Computed net spin moment per atom and degree of spin polarisation near the Fermi level of crystals that contain tungsten

The following table presents the net spin moment per atom and degree of spin polarisation near the Fermi level of 10 crystals that contain tungsten, as calculated with SCAN using VASP. The atomic positions and cell shapes were taken from earlier relaxations carried out with PBEsol.

```
crystal	net moment per atom (μB)	degree of spin polarisation (%)
Sr2CoWO6 (Fm-3m)	0.300	100.0
Sr2CuWO6 (Fm-3m)	0.100	100.0
CrWN2 (P-6m2)	0.428	81.7
ReWPb2O6 (Fm-3m)	0.106	81.6
CrWN2 (P3m1)	0.495	49.3
Cr3WSb4 (P2/m)	1.077	36.8
MnW (Cmm2)	0.777	31.1
Fe3WSb4 (P2/m)	0.463	24.2
Co6WMo (P-6m2)	0.418	22.1
Mn3WSb4 (P2/m)	1.174	9.6
```

The net spin moment per atom ranges from 0.100 μB for Sr2CuWO6 to 1.174 μB for Mn3WSb4. A larger net spin moment per atom is, for the most part, accompanied by a lower degree of spin polarisation near the Fermi level.

CrWN2 (P3m1) and Co6WMo do not follow the tendency. The net spin moment per atom is 0.495 μB for CrWN2 (P3m1) and 0.418 μB for Co6WMo, so larger for CrWN2 (P3m1), while the degree of spin polarisation near the Fermi level of CrWN2 (P3m1) (49.3 %) is higher than that of Co6WMo (22.1 %). In the comparison of Cr3WSb4 with Fe3WSb4, the expected relation is again not observed: Cr3WSb4 shows the larger net spin moment per atom (1.077 μB versus 0.463 μB), and yet its degree of spin polarisation near the Fermi level of 36.8 % is higher than the value of 24.2 % for Fe3WSb4.